The table below lists maximum zone-centre phonon frequency without LO shift, mean nearest-neighbour distance and minimum optical phonon frequency for 17 crystals that contain oxygen, all calculated at the PET-OMat-S level with UPET.

```
crystal	max. phonon at Γ, no LO shift (cm⁻¹)	mean nearest-neighbour distance (Å)	min. optical phonon at Γ (cm⁻¹)
Zn5CoO6 (P3m1)	531	2.003	50
MnFeBi2O6 (R3)	545	2.079	-376
YV3O6 (R3)	622	2.047	159
Ca2MnPbO6 (I4/m)	651	2.059	-165
Sr2FeSeO6 (Fm-3m)	653	2.054	-105
La3MnAl2O9 (P4/mmm)	692	2.066	61
La2CrAlO6 (R-3)	711	2.034	73
LaAl2BiO6 (R3)	714	2.015	90
Li2AlGaO4 (Pmn2_1)	740	1.845	125
Lu2TiCoO6 (Fm-3m)	828	2.060	-352
Ir2RuWO8 (Cmmm)	833	1.983	159
MoTeO6 (Pmm2)	848	1.863	-276
Ca3Mn2O8 (R-3m)	871	1.842	-116
CsMo2BiO8 (P-3m1)	881	1.946	31
WMoO6 (Pmm2)	916	1.846	-280
W2MoO9 (Cmmm)	935	1.920	-324
Hf2TiVO8 (Pm)	976	1.885	22
```

Ranked by mean nearest-neighbour distance, MnFeBi2O6 stands at the top with 2.079 Å and Ca3Mn2O8 at the bottom with 1.842 Å. As a rule, a higher maximum zone-centre phonon frequency without LO shift goes along with a smaller mean nearest-neighbour distance in this table. The trend does not hold for Lu2TiCoO6 and Zn5CoO6. Although Lu2TiCoO6 has the higher maximum zone-centre phonon frequency without LO shift (828 cm⁻¹ against 531 cm⁻¹), its mean nearest-neighbour distance is larger: 2.060 Å against 2.003 Å.

In the phonon table, negative frequencies stand for imaginary ones. Where they appear, the structure is not stable in this form.